Computed maximum atomic spin moment, density of states near the Fermi level and degree of spin polarisation near the Fermi level of crystals that contain cobalt

Using GPAW with PW91, I obtained maximum atomic spin moment, density of states near the Fermi level and degree of spin polarisation near the Fermi level for 14 crystals that contain cobalt. These are listed in the table. The crystal structures were relaxed beforehand with PBEsol.

```
crystal	max. spin moment of an atom (μB)	DOS within 0.2 eV of the Fermi level (states/eV per atom)	degree of spin polarisation (%)
Ti3Co5 (Im-3m)	0.797	1.414	52.53
Co2Pd5Pt (Pm)	2.037	1.056	56.15
Fe4CoNi (Pm)	2.500	0.935	28.15
FeCoB (Fmmm)	1.774	0.812	18.85
TaCo4Ir2W (Amm2)	0.252	0.756	6.11
Co5Ni2Pt3 (P3m1)	1.871	0.920	52.55
Al4CoCu3 (P3m1)	0.986	0.527	22.20
In4CoCu3 (P3m1)	1.272	0.687	42.71
Fe4CoPd (Pm)	2.673	0.858	32.12
Fe6CoPd (Amm2)	2.717	0.777	50.46
Fe2Co5Pt3 (P3m1)	2.531	1.129	54.95
CoCu (R-3m)	1.559	0.929	62.93
CoCu (Cm)	1.567	0.947	63.53
Hf3Co3SiGe2 (P-62m)	0.193	0.670	3.31
```

Of all the crystals, CoCu (Cm) has the highest degree of spin polarisation near the Fermi level, at 63.53 %, and Hf3Co3SiGe2 has the lowest, at 3.31 %. As a rule, the density of states near the Fermi level is higher where the degree of spin polarisation near the Fermi level is higher, though not in every case. This does not hold for CoCu (R-3m) and Ti3Co5. Although CoCu (R-3m) has the higher degree of spin polarisation near the Fermi level (62.93 % against 52.53 %), its density of states near the Fermi level of 0.929 states/eV per atom is lower than that of Ti3Co5, 1.414 states/eV per atom. Likewise, In4CoCu3 does not follow the tendency when compared with FeCoB. With 42.71 % it has the higher degree of spin polarisation near the Fermi level (against 18.85 % for FeCoB), while its density of states near the Fermi level is lower than that of FeCoB, at 0.687 states/eV per atom versus 0.812 states/eV per atom. A pair with similar degree of spin polarisation near the Fermi level but distinct density of states near the Fermi level is Ti3Co5 (52.53 %, 1.414 states/eV per atom) and Co5Ni2Pt3 (52.55 %, 0.920 states/eV per atom). Averaged over the 3 crystals that contain platinum, the degree of spin polarisation near the Fermi level is 54.55 %, against 34.81 % for the remaining ones.